Data for crystals that contain carbon: volume per atom and elastic constant C13

The following table contains calculated values of the volume per atom and elastic constant C13 for 13 crystals that contain carbon. The calculations were carried out in MACE 0.3.16 with MACE-MPA-0.

| crystal | volume per atom (Å³) | C13 (GPa) |
|---|---|---|
| Ta3Nb3C2N4 (P-3m1) | 11.15 | 281 |
| Hf3Ta5C8 (R-3m) | 11.58 | 213 |
| Ta2Mo2CN (I-4m2) | 12.70 | 201 |
| Hf4WC5 (R-3m) | 12.05 | 193 |
| WGeC2 (P-4m2) | 12.42 | 182 |
| Ga2CO (P-6m2) | 12.31 | 133 |
| Zr3Hf3C2N2 (R32) | 14.65 | 132 |
| MgAlNi6C2 (P4/mmm) | 10.88 | 114 |
| TaSi4C5 (P3m1) | 11.33 | 101 |
| HfSiC2 (P3m1) | 13.21 | 100 |
| HfTi2C3 (I4/mmm) | 11.12 | 94 |
| Al6As2C3 (R-3m) | 15.01 | 70 |
| CdHgC2O6 (R-3) | 12.46 | 64 |

The largest volume per atom in the table is found for Al6As2C3 (15.01 Å³), the smallest for MgAlNi6C2 (10.88 Å³). In this set of crystals, the elastic constant C13 shows no clear dependence on the volume per atom. For Ta3Nb3C2N4 and HfTi2C3, the volume per atom is almost equal (11.15 Å³ and 11.12 Å³), while the elastic constant C13 is clearly not (281 GPa and 94 GPa).